# Work function and mean nearest-neighbour distance of films that contain iridium

For 11 films that contain iridium, the work function and mean nearest-neighbour distance were calculated with PBE in the unnamed plane-wave code, and the table gathers the results.

```
crystal,crystal structure,film,work function (eV),mean nearest-neighbour distance (Å)
IrSn4(110),Ccce,8.5 Å,4.2,2.6918
IrRu2(100),Immm,9.5 Å,4.6,2.6079
LaIrGe3(100),I4mm,6.7 Å,4.0,2.5954
Al9Ir2(001),P2_1/c,13.1 Å,4.4,2.5144
Ti2NiIrGe2(100),Pmn2_1,5.8 Å,4.5,2.4720
Al4Cu3Ir2(100),–,"9 Å, Ir at the surface",4.9,2.3904
Ni2PtIrSi4(010),–,"12 Å, Pt at the surface",4.6,2.3417
CoIrSi4(101),P4/mmm,6.4 Å,5.0,2.3100
Ir2SeO3(100),–,"9 Å, Se at the surface",4.9,2.0330
Ir5Se2O8(100),–,"11 Å, Se at the surface",4.9,2.0224
IrO2(110),rutile,9.6 Å,6.0,1.9713
```

Where the work function is larger, the mean nearest-neighbour distance is usually smaller. One pair that goes against it is IrRu2(100) and Al9Ir2(001). Although IrRu2(100) has the larger work function, 4.6 eV compared with 4.4 eV, its mean nearest-neighbour distance of 2.6079 Å is larger than the 2.5144 Å of Al9Ir2(001).